Maximum atomic spin moment and gap between filled and empty levels for a set of antimony-doped crystals

For this report I calculated the maximum atomic spin moment and gap between filled and empty levels of 14 antimony-doped crystals, using r2SCAN+rVV10 in the unnamed plane-wave code, and the results are gathered in the table below. All structures had first been relaxed with r2SCAN, and these relaxed structures were then used for the calculations.

| crystal | crystal structure | defect | max. spin moment of an atom (μB) | gap between filled and empty levels (eV) |
|---|---|---|---|---|
| MgCu2SiSe4 | Pmn2_1 | Sb-doped, cell of 32 atoms | 0.156 | 0.000 |
| Al2SiGeO7 | Cm | Sb-doped, cell of 44 atoms | 0.165 | 1.120 |
| Ag2SO3 | P2_1/c | Sb-doped, cell of 48 atoms | 0.169 | 0.062 |
| Y2Si2O7 | P2_1/m | Sb-doped, cell of 44 atoms | 0.177 | 1.253 |
| Sr4SnO6 | R-3c | Sb-doped, cell of 44 atoms | 0.184 | 0.046 |
| BeCd3S4 | P-43m | Sb-doped, cell of 32 atoms | 0.208 | 0.000 |
| Mg2AlAgTe4 | I-42m | Sb-doped, cell of 40 atoms | 0.260 | 0.470 |
| MgZn3Te4 | Pmm2 | Sb-doped, cell of 32 atoms | 0.284 | 0.550 |
| SrGa2Te2Se2 | Cccm | Sb-doped, cell of 28 atoms | 0.316 | 0.652 |
| ZnCdTe2 | Cm | Sb-doped, cell of 32 atoms | 0.324 | 0.594 |
| MgSe | wurtzite | Sb-doped, cell of 48 atoms | 0.347 | 0.710 |
| MgZn6Te2Se5 | R3m | Sb-doped, cell of 42 atoms | 0.353 | 0.000 |
| GeNi2O4 | spinel | Sb-doped, cell of 28 atoms | 1.652 | 0.000 |
| CsCrS2 | R-3m | Sb-doped, cell of 28 atoms | 2.895 | 0.198 |

Sb-doped MgSe (maximum atomic spin moment 0.347 μB) and Sb-doped MgZn6Te2Se5 (maximum atomic spin moment 0.353 μB) are nearly identical in maximum atomic spin moment but not in gap between filled and empty levels, which is 0.710 eV and 0.000 eV respectively. Knowing the maximum atomic spin moment of a crystal in this table does not say much about its gap between filled and empty levels. Averaged over the 3 crystals that contain silicon, the gap between filled and empty levels is 0.791 eV, compared with 0.298 eV for the rest.